For 11 crystals of space group P-4m2 I ran optB88-vdW calculations in CP2K. The table shows the resulting band gap and mean nearest-neighbour distance. The mean atomic mass column comes straight from the chemical formula, not from the calculations.

```
crystal   mean atomic mass (u)  band gap (eV)  mean nearest-neighbour distance (Å)
ZnSnSb2                    107            0.0                                2.742
ZnSnP2                      62            0.4                                2.447
Tl6BiSb5                   170            0.0                                2.970
TaSiC2                      58            0.0                                1.976
Ga2BiSb                    118            0.0                                2.741
Si3Sn                       51            0.5                                2.459
AlBN2                       16            3.3                                1.703
In2AsN                      80            0.0                                2.370
GaInAs2                     84            0.0                                2.566
ZnSnAs2                     83            0.0                                2.549
Si2GeC                      35            0.0                                2.093
```

The mean nearest-neighbour distance ranges from 1.703 Å for AlBN2 up to 2.970 Å for Tl6BiSb5. As a rough trend, the entries with a higher mean atomic mass also have a larger mean nearest-neighbour distance.

One case that doesn't fit is In2AsN compared with Si3Sn. The mean atomic mass of In2AsN is 80 u and that of Si3Sn is 51 u, but the mean nearest-neighbour distance of In2AsN (2.370 Å) is smaller than the 2.459 Å of Si3Sn. The mean nearest-neighbour distance climbs steadily along ZnSnP2 2.447 Å, ZnSnAs2 2.549 Å, ZnSnSb2 2.742 Å, where the only change is one element moving down the group.